Results for point defects in crystals that contain silicon: defect formation energy and outward shift of the neighbours

The defect formation energy and outward shift of the neighbours of 10 point defects in crystals that contain silicon are listed below. They were computed with the unnamed plane-wave code, using r2SCAN.

```
crystal     crystal structure                                                      defect  defect formation energy (eV)  mean outward shift of neighbours (Å)
Si11Ge3                    Cm                  Ge vacancy (site 3 of 3), cell of 55 atoms                         3.951                                −0.301
HfSi                     Pnma                                Hf vacancy, cell of 31 atoms                         3.666                                −0.070
Si3GeSn2C4               P3m1           Ge-on-C antisite (next to 1 Si), cell of 40 atoms                         3.198                                 0.432
BaSi2               CdI2 type                         Si-on-Ba antisite, cell of 27 atoms                         2.104                                 0.069
NbSiC2                 P6_3mc  Si-on-C antisite (next to 1 Nb and 3 Si), cell of 32 atoms                         1.835                                 0.283
TiSi2O6                  C222                         Si-on-Ti antisite, cell of 36 atoms                         0.850                                −0.172
PtSi                     Pnma                                Si vacancy, cell of 31 atoms                         0.548                                −0.001
Si2Ge                      Cm           Ge-on-Si antisite (site 2 of 8), cell of 24 atoms                        −0.030                                 0.029
Ti2IrMoSi4                 Pm                         Ir-on-Mo antisite, cell of 32 atoms                        −0.514                                −0.056
Si4C                     C2/m            C-on-Si antisite (site 2 of 4), cell of 30 atoms                        −1.181                                −0.318
```

The data give no clear trend between the defect formation energy and the outward shift of the neighbours. Among the crystals, 3 contain carbon. Their mean outward shift of the neighbours is 0.132 Å, against −0.072 Å for the rest.

The pure elements serve as the source and sink of atoms. The defects themselves are neutral.